The following table holds 8 crystals of two elements. For each of them the net spin moment per atom and volume per atom were calculated with PBEsol, and the program used was VASP 6.6.1.

```
crystal   structure  net moment per atom (μB)  volume per atom (Å³)
Ni3Cu4         C2/m                       0.0                10.855
CrBe12       I4/mmm                       0.1                 8.103
ZnNi3    Cu3Au type                       0.3                10.929
MnCo2        I4/mcm                       0.8                10.763
Co2Ag        I4/mcm                       1.1                13.796
Co2Rh        I4/mcm                       1.3                12.745
Fe5Co3        Im-3m                       2.3                11.000
DyAs      rock salt                       2.5                23.504
```

The volume per atom is largest for DyAs, at 23.504 Å³, and smallest for CrBe12, at 8.103 Å³. As a rule of thumb, a larger net spin moment per atom goes with a larger volume per atom in this table, with some exceptions. Fe5Co3 and Co2Ag go against this. Although Fe5Co3 has the larger net spin moment per atom of the two (2.3 μB and 1.1 μB), its volume per atom of 11.000 Å³ is smaller than the 13.796 Å³ of Co2Ag.